Computed outward shift of the neighbours, maximum shift of a host atom and density of states near the Fermi level across point defects in crystals that contain silicon

This table summarizes outward shift of the neighbours, maximum shift of a host atom and density of states near the Fermi level of 9 point defects in crystals that contain silicon, as computed at the PBEsol level with VASP.

| crystal | crystal structure | defect | mean outward shift of neighbours (Å) | max. shift of a host atom (Å) | DOS within 0.4 eV of the Fermi level (states/eV per atom) |
|---|---|---|---|---|---|
| Si7C | Amm2 | Si vacancy (site 2 of 5), cell of 31 atoms | -0.500 | 1.67 | 0.2 |
| TiNiSi4 | R-3m | Ni vacancy, cell of 23 atoms | -0.058 | 0.21 | 0.4 |
| CoNiSi4 | R-3m | Co vacancy, cell of 23 atoms | -0.044 | 0.12 | 0.3 |
| TiSi2 | Cmcm | Si vacancy (8-fold site), cell of 29 atoms | -0.032 | 0.12 | 0.3 |
| Pd6Si2Ge | P-62m | Si vacancy, cell of 26 atoms | 0.042 | 1.67 | 0.3 |
| BaIn2SiGe | I4mm | Ba-on-In antisite, cell of 25 atoms | 0.130 | 0.22 | 0.4 |
| HfNi2Si2 | I4/mmm | Hf-on-Ni antisite, cell of 25 atoms | 0.232 | 0.24 | 0.4 |
| Si3C | P-4m2 | Si-on-C antisite, cell of 32 atoms | 0.346 | 0.35 | 0.1 |
| CeCoSi | P4/nmm | Ce-on-Co antisite, cell of 24 atoms | 0.379 | 0.39 | 2.2 |

We see no systematic dependence of outward shift of the neighbours on maximum shift of a host atom here. Crystals that contain nickel (3 in total) have a mean maximum shift of a host atom of 0.19 Å, against 0.74 Å for the others.